For 9 crystals that contain sulfur, the elastic constant C44, elastic constant C33, maximum zone-centre phonon frequency without LO shift and Debye temperature given here were obtained from PET-OMAD-S calculations carried out with UPET.

```
crystal     structure  C44 (GPa)  C33 (GPa)  max. phonon at Γ, no LO shift (cm⁻¹)  elastic Debye temperature (K)
Ge2SnSe2S        P3m1      37.90         49                                 224.6                         250.48
Hg5Se4S           R3m      11.54         80                                 246.4                         144.07
NaScTeS           R3m      22.64         69                                 293.7                         295.92
Zn3Hg3Se5S       P3m1      17.26        109                                 308.2                         190.49
Mg2ZnCuS4        P4mm      44.68        154                                 315.8                         455.81
Zn2CdTeS2        P3m1      19.69        106                                 316.1                         244.86
Mg4Te2SeS         R3m      11.19         71                                 348.1                         217.97
NaPt2S3          R-3m       8.83         36                                 348.7                         188.66
Be2CdS3         I-4m2      44.85        135                                 604.2                         416.40
```

In general, a higher elastic constant C44 goes along with a higher Debye temperature in this set. This is not without exceptions. Ge2SnSe2S, whose elastic constant C44 of 37.90 GPa is higher than that of NaScTeS (22.64 GPa), has a Debye temperature of 250.48 K, which is lower than the 295.92 K of NaScTeS.